# The band gaps of crystals that contain cadmium

For 16 crystals that contain cadmium we have calculated the band gaps with r2SCANh, using VASP 6.6.1, and the results are collected in the following table. A word on the structures: they were relaxed with r2SCAN before the calculations reported here. Unlike the other columns, the mean atomic mass is not calculated but follows from the formula alone.

| crystal | mean atomic mass (u) | band gap (eV) |
|---|---|---|
| Mg2ZnCdS4 (Cm) | 44.3 | 3.276 |
| MgCd3O4 (P-4m2) | 53.2 | 1.326 |
| MgCdSe2 (P-4m2) | 73.7 | 2.588 |
| Cd6SeS5 (Cm) | 76.1 | 2.029 |
| Cd2SeS (P3m1) | 84.0 | 1.760 |
| Cd3Se2S (Cc) | 87.9 | 1.748 |
| Mg2ZnCdTe4 (Cm) | 92.1 | 2.357 |
| CdSe (wurtzite) | 95.7 | 1.633 |
| MgCdTe2 (P-4m2) | 98.0 | 2.489 |
| Zn2CdHg3Te3S3 (Cm) | 110.3 | 0.412 |
| MgZnCdHgTe4 (Aem2) | 114.1 | 1.631 |
| Mg2ZnCd2Hg3Te8 (Cm) | 122.6 | 1.351 |
| CdHgTeSe (I-4m2) | 129.9 | 0.486 |
| CdHgTeSe (Pmm2) | 129.9 | 0.583 |
| CdHgTeSe (P222_1) | 129.9 | 0.623 |
| MgCdHg2Te4 (Pmm2) | 131.0 | 1.118 |

Of all the crystals in the table, Mg2ZnCdS4 has the largest band gap, 3.276 eV, and Zn2CdHg3Te3S3 the smallest, 0.412 eV. The band gap tends to run against the mean atomic mass. Crystals whose mean atomic mass is higher mostly show a smaller band gap, though not in every case. Exceptions exist, and MgCdTe2 and MgCd3O4 provide one. Although MgCdTe2 has the higher mean atomic mass of the two, 98.0 u against 53.2 u, its band gap of 2.489 eV is larger than that of MgCd3O4, 1.326 eV. Another departure concerns MgCdHg2Te4 and Zn2CdHg3Te3S3. Although MgCdHg2Te4 has the higher mean atomic mass of the two, 131.0 u as opposed to 110.3 u, it shows the larger band gap: 1.118 eV against 0.412 eV for Zn2CdHg3Te3S3. The 7 crystals that contain mercury have a mean band gap of 0.886 eV, the others one of 2.134 eV.